Below are 9 crystals that contain iridium. Their elastic constant C44, elastic constant C33 and phonon-limited resistivity at 300 K were calculated using PBEsol as implemented in the unnamed code.

| crystal | structure | C44 (GPa) | C33 (GPa) | resistivity from phonons at 300 K (μΩ cm) |
|---|---|---|---|---|
| IrO2 | rutile | 112.2 | 667.08 | 7.98 |
| NiIrRu2 | P3m1 | 113.4 | 566.15 | 9.48 |
| CuIr | P-3m1 | 74.1 | 395.87 | 11.08 |
| TaCuIr2 | P4/mmm | 157.1 | 423.90 | 11.37 |
| TaCo2Ir | P4/mmm | 207.8 | 445.58 | 12.74 |
| TaAlCoIr | P4mm | 139.9 | 360.27 | 15.85 |
| PdIrO2 | R-3m | 37.3 | 386.78 | 21.21 |
| TiAl2Ir | I-4m2 | 86.7 | 238.41 | 43.53 |
| Ta2Al3Ir | P6_3/mmc | 120.9 | 359.95 | 48.86 |

The highest phonon-limited resistivity at 300 K belongs to Ta2Al3Ir (48.86 μΩ cm), the lowest phonon-limited resistivity at 300 K to IrO2 (7.98 μΩ cm). On the whole, the phonon-limited resistivity at 300 K is lower where the elastic constant C33 is higher. One exception is TaCo2Ir, whose elastic constant C33 of 445.58 GPa is higher than the 395.87 GPa of CuIr, whilst its phonon-limited resistivity at 300 K, 12.74 μΩ cm, is higher than 11.08 μΩ cm. The 3 crystals that contain aluminium have a mean phonon-limited resistivity at 300 K of 36.08 μΩ cm, against 12.31 μΩ cm for the rest. TaAlCoIr and Ta2Al3Ir are close in elastic constant C33, 360.27 GPa against 359.95 GPa, but not in phonon-limited resistivity at 300 K, 15.85 μΩ cm against 48.86 μΩ cm.